# Results for crystals of the NiAs type that contain nitrogen: lattice parameter c and mean nearest-neighbour distance

Calculations with r2SCAN in the unnamed plane-wave code were carried out for 6 crystals of the NiAs type that contain nitrogen, and the resulting lattice parameter c and mean nearest-neighbour distance are collected below.

| crystal | c (Å) | mean nearest-neighbour distance (Å) |
|---|---|---|
| InN | 5.644 | 2.35 |
| GaN | 5.034 | 2.13 |
| WN | 5.732 | 2.19 |
| PaN | 6.043 | 2.49 |
| AlN | 4.841 | 2.03 |
| HfN | 5.427 | 2.27 |

The lattice parameter c and the mean nearest-neighbour distance tend to rise together, with a larger lattice parameter c usually accompanied by a larger mean nearest-neighbour distance. An exception is seen for WN and InN: WN has the larger lattice parameter c of the two (5.732 Å against 5.644 Å), yet its mean nearest-neighbour distance is smaller (2.19 Å against 2.35 Å). The largest lattice parameter c in the table is found for PaN (6.043 Å), the smallest for AlN (4.841 Å). Each step down the group raises the lattice parameter c, as the series AlN 4.841 Å, GaN 5.034 Å, InN 5.644 Å shows.